# Calculated defect formation energy and maximum gap near the Fermi level for point defects in crystals that contain lutetium

The table lists the defect formation energy and maximum gap near the Fermi level of 14 point defects in crystals that contain lutetium, all calculated with PBEsol in VASP 6.6.1.

| crystal | crystal structure | defect | defect formation energy (eV) | max. gap near the Fermi level (eV) |
|---|---|---|---|---|
| La2LuScO6 | Pm | O vacancy (site 4 of 6), cell of 29 atoms | 6.3 | 2.664 |
| LuYF6 | Fm-3m | Y interstitial, cell of 33 atoms | 3.0 | 5.070 |
| LuInAsCl | – | In-on-Lu antisite, sheet, cell of 36 atoms | 3.2 | 0.314 |
| LuYTa2O8 | C2 | Lu interstitial, cell of 25 atoms | 3.1 | 2.690 |
| LuScNi2Sb2 | R3m | Sc-on-Lu antisite, cell of 24 atoms | -0.1 | 0.229 |
| SrLuCuS3 | Cmcm | Cu vacancy, cell of 35 atoms | 1.2 | 1.294 |
| Na3CaLuSe4 | P-43m | Na-on-Ca antisite, cell of 36 atoms | 2.1 | 2.305 |
| LuTaO4 | P2/c | Lu vacancy, cell of 23 atoms | 13.5 | 3.304 |
| La2LuY3O9 | P3m1 | O vacancy (site 8 of 9), cell of 44 atoms | 6.6 | 2.441 |
| LuScSi2O7 | C2 | O vacancy (site 3 of 4), cell of 32 atoms | 5.6 | 3.856 |
| LuPO4 | I4_1/amd | Lu vacancy, cell of 35 atoms | 15.3 | 5.813 |
| LuScTa2O8 | P2 | Lu-on-Ta antisite (site 1 of 2), cell of 24 atoms | 3.9 | 4.130 |
| LuV4AgO12 | P-1 | V interstitial, cell of 37 atoms | -0.3 | 0.955 |
| LuGaO3 | C2/m | Ga interstitial, cell of 31 atoms | 2.7 | 1.585 |

The defect formation energy and the maximum gap near the Fermi level tend to move together. Where the defect formation energy is higher, the maximum gap near the Fermi level is mostly larger too. The O vacancy in La2LuY3O9 and the Y interstitial in LuYF6 go against this tendency. The O vacancy in La2LuY3O9 has the higher defect formation energy (6.6 eV against 3.0 eV), yet its maximum gap near the Fermi level, 2.441 eV, is smaller than that of the Y interstitial in LuYF6, 5.070 eV. Likewise, the In-on-Lu antisite in LuInAsCl has a higher defect formation energy than the Na-on-Ca antisite in Na3CaLuSe4 (3.2 eV against 2.1 eV), and still its maximum gap near the Fermi level is smaller: 0.314 eV for the In-on-Lu antisite in LuInAsCl, 2.305 eV for the Na-on-Ca antisite in Na3CaLuSe4. No crystal in the table exceeds the maximum gap near the Fermi level of the Lu vacancy in LuPO4, and none falls below that of the Sc-on-Lu antisite in LuScNi2Sb2.

Energies below refer to neutral defects, with atoms added or removed by exchange with the pure elements.